# Density of states near the Fermi level and net spin moment per atom of crystals that contain zirconium

Here are the density of states near the Fermi level and net spin moment per atom of 6 crystals that contain zirconium, as obtained from PBE calculations with VASP. The calculations do not produce the mean atomic mass. It is taken from the formula.

| crystal | mean atomic mass (u) | DOS within 0.2 eV of the Fermi level (states/eV per atom) | net moment per atom (μB) |
|---|---|---|---|
| Zr2TiSe6 (Immm) | 78.24 | 0.6 | 0.065 |
| ZrTiFe2H2 (Amm2) | 42.13 | 0.8 | 0.091 |
| ZrVH3 (Cmcm) | 29.04 | 0.5 | 0.116 |
| Zr6MnTe2 (P-62m) | 95.28 | 0.8 | 0.163 |
| ZrCoF6 (Fm-3m) | 33.02 | 0.9 | 0.375 |
| ZrHfCrN3 (I4mm) | 60.62 | 0.3 | 0.435 |

Of all entries, ZrHfCrN3 has the largest net spin moment per atom (0.435 μB), while the net spin moment per atom of Zr2TiSe6 is smallest (0.065 μB). In this table the density of states near the Fermi level and the net spin moment per atom show no clear relation.